The table below lists the formation energy and density of states near the Fermi level of 8 crystals of space group P-3m1 that contain silver, all calculated with r2SCAN in VASP 6.6.1.

```
crystal     formation energy (eV/atom)  DOS within 0.2 eV of the Fermi level (states/eV per atom)
GaTlAg2O4                       -0.929                                                        0.2
MgAl2AgAu2                      -0.388                                                        0.2
Cu4AgS4                         -0.256                                                        0.2
AgPtBi2                         -0.144                                                        0.3
In3Ag2                          -0.002                                                        0.4
InAg3                            0.034                                                        0.3
CoAgSn2                          0.105                                                        0.6
Cu2Ag                            0.130                                                        0.3
```

Cu2Ag has the highest formation energy in the table, 0.130 eV/atom, while GaTlAg2O4 has the lowest, -0.929 eV/atom. Crystals with a higher formation energy mostly have a higher density of states near the Fermi level as well. The trend does not hold for Cu2Ag and In3Ag2. The formation energy of Cu2Ag (0.130 eV/atom) exceeds that of In3Ag2 (-0.002 eV/atom), while the density of states near the Fermi level of Cu2Ag (0.3 states/eV per atom) is lower than the 0.4 states/eV per atom of In3Ag2.